**Computed mean nearest-neighbour distance and band gap of crystals that contain oxygen**

Using BEEF-vdW in VASP, we calculated the mean nearest-neighbour distance and band gap of 15 crystals that contain oxygen, which the table below summarizes.

| crystal | structure | mean nearest-neighbour distance (Å) | band gap (eV) |
|---|---|---|---|
| As2SeO2 | I4/mmm | 2.328 | 0.00 |
| BaNaTa2O6 | P4/mmm | 2.198 | 0.00 |
| V2O3 | R-3c | 1.981 | 0.00 |
| SrGeO3 | cubic perovskite | 2.093 | 0.00 |
| Y3AlO | Pm-3m | 2.564 | 0.00 |
| SnO2 | P4_2/nmc | 2.051 | 0.75 |
| BaAl2SnO6 | P4/mmm | 2.039 | 0.00 |
| VO2 | P4_2/mnm | 1.931 | 0.00 |
| TaVO5 | P-1 | 1.805 | 1.68 |
| Y2O3 | P-3m1 | 2.287 | 4.23 |
| Sb2SeO2 | I4/mmm | 2.472 | 0.23 |
| BaTiO3 | R3m | 2.057 | 2.64 |
| Ni4WMo3O16 | C2 | 1.883 | 0.66 |
| Ge2N2O | Cmc2_1 | 1.809 | 2.59 |
| GaO | I4/mmm | 2.044 | 1.23 |

The band gap and the mean nearest-neighbour distance show no clear relation in this set.